# Calculated ionisation energy and band gap of films that contain sulfur

The table below collects the ionisation energy and band gap of 8 films that contain sulfur, all of which were calculated with LDA in CP2K. The calculations start from crystal structures that had already been relaxed with HSE06.

| crystal | crystal structure | film | ionisation energy (eV) | band gap (eV) |
|---|---|---|---|---|
| YS2(010) | C2/m | 8.5 Å | 5.1 | 1.67 |
| Mg2CdSeS2(100) | Cmc2_1 | 12.3 Å | 6.2 | 2.30 |
| Cd3Hg2SeS4(100) | I-4m2 | 8.3 Å | 5.7 | 0.92 |
| Ag2SnSeS2(100) | Cmc2_1 | 18.3 Å | 5.5 | 0.51 |
| Bi2SO2(100) | Pnnm | 7.6 Å | 5.3 | 1.49 |
| AlAgHg2S4(100) | I-42m | 11.5 Å | 6.3 | 1.10 |
| Zn3HgS4(11-20) | P3m1 | 5.8 Å | 6.2 | 2.01 |
| Zn2Cd3Te3S2(11-20) | R3m | 8.5 Å | 5.6 | 1.46 |

The largest band gap in the table is found for Mg2CdSeS2(100), namely 2.30 eV, and the smallest for Ag2SnSeS2(100), namely 0.51 eV. In this table, the ionisation energy and the band gap do not appear to be related in any clear way.